## Volume per atom, formation energy and minimum direct gap across crystals that contain oxygen

Here are 7 crystals that contain oxygen. Their volume per atom, formation energy and minimum direct gap were calculated with PBEsol in VASP 6.6.1.

| crystal | structure | volume per atom (Å³) | formation energy (eV/atom) | minimum direct gap (eV) |
|---|---|---|---|---|
| HfMoN2O2 | C2/m | 13.64 | -1.6894 | 1.0 |
| NbSbO4 | Pnna | 13.54 | -2.2370 | 2.7 |
| Ta2O5 | C2/c | 12.00 | -2.9110 | 3.3 |
| YTi2NbO8 | I-4 | 10.78 | -3.1438 | 2.4 |
| ZrHfO4 | I4_1/amd | 10.69 | -3.5701 | 3.5 |
| Hf2SiGeO8 | C2/m | 10.50 | -2.8540 | 1.6 |
| CaZrAl2O6 | Imm2 | 9.91 | -3.2235 | 3.6 |

Crystals with a larger minimum direct gap mostly have a lower formation energy. NbSbO4 and YTi2NbO8 go against this: NbSbO4 has the larger minimum direct gap (2.7 eV vs 2.4 eV), yet its formation energy is higher (-2.2370 eV/atom vs -3.1438 eV/atom).